Computed volume per atom and minimum direct gap across crystals of space group P-3m1

This table collects calculated volume per atom and minimum direct gap for 10 crystals of space group P-3m1, obtained with r2SCAN+D4 in the unnamed plane-wave code. Mean atomic masses are taken from the formulas, while all other values are calculated.

| crystal | mean atomic mass (u) | volume per atom (Å³) | minimum direct gap (eV) |
|---|---|---|---|
| MgBe2N2 | 14 | 7.499 | 5.9 |
| Ca2MgO3 | 25 | 12.165 | 5.2 |
| In2O3 | 56 | 12.245 | 1.4 |
| CaMg2N2 | 23 | 12.965 | 2.8 |
| Ca2CdO3 | 40 | 13.372 | 3.3 |
| Sb2O3 | 58 | 13.984 | 1.0 |
| MgBe2As2 | 38 | 15.686 | 2.9 |
| CaCu2S2 | 46 | 16.875 | 1.7 |
| CaZn2Sb2 | 83 | 25.125 | 0.2 |
| In2SeS | 85 | 28.265 | 1.1 |

The volume per atom ranges from 7.499 Å³ for MgBe2N2 to 28.265 Å³ for In2SeS. In this table, volume per atom and mean atomic mass tend to rise together. MgBe2As2 has a larger volume per atom than In2O3 (15.686 Å³ against 12.245 Å³), yet its mean atomic mass is lower: 38 u against 56 u. A further exception is CaCu2S2, which has a larger volume per atom than Sb2O3 (16.875 Å³ against 13.984 Å³) but a lower mean atomic mass (46 u against 58 u). Almost the same volume per atom (12.165 Å³ for Ca2MgO3, 12.245 Å³ for In2O3) goes with a clearly different mean atomic mass (25 u against 56 u).